Ionisation energy, electron affinity and band gap of films that contain oxygen: calculated values

The table lists the ionisation energy, electron affinity and band gap of 10 films that contain oxygen, which I calculated with PBE in VASP. The calculations start from structures previously relaxed with PBEsol.

| crystal | crystal structure | film | ionisation energy (eV) | electron affinity (eV) | band gap (eV) |
|---|---|---|---|---|---|
| CdSnO3(001) | C2/m | 21.1 Å | 6.915 | 6.013 | 0.90 |
| RbNaLi2O2(100) | Pmn2_1 | 5.2 Å | 2.695 | 1.340 | 1.36 |
| GeO2(100) | Pbcn | 8.7 Å | 8.381 | 6.581 | 1.80 |
| Mg5Zn2O7(100) | C2/m | 9.4 Å | 4.604 | 2.574 | 2.03 |
| Mg3Zn2O5(110) | I4/mmm | 8.5 Å | 4.864 | 2.685 | 2.18 |
| HfTiO4(100) | I-4m2 | 7.8 Å | 6.835 | 3.796 | 3.04 |
| MgSiO3(100) | C2/m | 15.5 Å | 6.481 | 3.202 | 3.28 |
| TiO2(10-11) | P3_121 | 7.8 Å | 7.875 | 4.458 | 3.42 |
| LiAlO2(001) | P4_12_12 | 4.7 Å | 6.074 | 2.542 | 3.53 |
| SiO2(0001) | P3_121 | 16.4 Å | 8.360 | 4.511 | 3.85 |

I find no clear link between the band gap and the ionisation energy in this set. The largest band gap I found is that of SiO2(0001) (3.85 eV). The smallest band gap is that of CdSnO3(001) (0.90 eV).